# Point defects in crystals that contain tungsten: defect formation energy and maximum shift of a host atom

Calculations with PBE, run in VASP, provide the defect formation energy and maximum shift of a host atom of the 11 point defects in crystals that contain tungsten listed below.

| crystal | crystal structure | defect | defect formation energy (eV) | max. shift of a host atom (Å) |
|---|---|---|---|---|
| HfWO4 | P4/mmm | Hf-on-W antisite, cell of 24 atoms | -6.2 | 0.04 |
| WMo2Se4S2 | – | Mo vacancy (next to 4 S and 2 Se), sheet, cell of 26 atoms | 6.3 | 0.10 |
| TaW | Cmmm | Ta-on-W antisite, cell of 32 atoms | 0.2 | 0.03 |
| WTeO6 | R-3 | W vacancy, +1% biaxial strain in the (0001) plane, cell of 31 atoms | 17.3 | 0.21 |
| W | bcc | H interstitial, cell of 33 atoms | 0.9 | 0.07 |
| MgZnW2O8 | P2 | W vacancy (site 1 of 2), cell of 23 atoms | 17.1 | 0.31 |
| TaWMo2P4 | Cm | P vacancy (next to 3 Mo, 1 Ta and 2 W), cell of 23 atoms | 3.2 | 0.07 |
| Al5CuWMo | P4/mmm | Cu-on-Al antisite (next to 8 Al and 4 W), cell of 32 atoms | 0.8 | 0.06 |
| WN | wurtzite | W vacancy, cell of 35 atoms | 1.6 | 0.27 |
| TaW2MoSi8 | P2/m | B interstitial, cell of 25 atoms | 1.5 | 0.26 |
| HfW2 | cubic Laves | W vacancy, cell of 23 atoms | 4.0 | 0.09 |

Among the crystals in the table, the W vacancy in MgZnW2O8 has the largest maximum shift of a host atom, at 0.31 Å, while the Ta-on-W antisite in TaW has the smallest, at 0.03 Å. As a rule, those crystals whose defect formation energy is higher also have a maximum shift of a host atom that is larger.

Not every pair follows the trend. The Mo vacancy in WMo2Se4S2, whose defect formation energy is higher than that of the W vacancy in WN (6.3 eV versus 1.6 eV), has a maximum shift of a host atom of 0.10 Å, which is smaller than the 0.27 Å found for the W vacancy in WN. Similarly, whereas the W vacancy in HfW2 has a higher defect formation energy than the B interstitial in TaW2MoSi8 (4.0 eV and 1.5 eV respectively), the maximum shift of a host atom of the W vacancy in HfW2 is smaller than that of the B interstitial in TaW2MoSi8, with values of 0.09 Å and 0.26 Å.